Calculated Fermi velocity and maximum atomic spin moment for crystals that contain aluminium

Below are 11 crystals that contain aluminium. Their Fermi velocity and maximum atomic spin moment come from PBE calculations carried out in GPAW. The structures used here had first been relaxed with PBEsol.

```
crystal             mean Fermi velocity (×10⁵ m/s)  max. spin moment of an atom (μB)
AlNi3 (Cu3Au type)                            2.41                              0.25
TiAlCo2 (P4/mmm)                              2.98                              0.47
AlGaCoPd (P4mm)                               5.41                              0.50
AlCoNiCu (I-4m2)                              1.85                              0.73
AlCoIr2 (P3m1)                                2.71                              1.08
AlCoNiRh (I-4m2)                              2.62                              1.25
LaMnAl2 (P4/mmm)                              2.75                              1.37
AlCo3 (P-6m2)                                 3.10                              1.66
MnAlFeCo (F-43m)                              0.98                              2.30
MnAlFePt (F-43m)                              1.58                              2.87
MnAlFeAu (F-43m)                              4.74                              3.04
```

Knowing the maximum atomic spin moment of a crystal in this table says little about its Fermi velocity. Of all entries, AlGaCoPd has the highest Fermi velocity (5.41 ×10⁵ m/s) and MnAlFeCo has the lowest (0.98 ×10⁵ m/s). Some of the crystals here exist only on paper. Calculations of this type do not decide whether they can be made.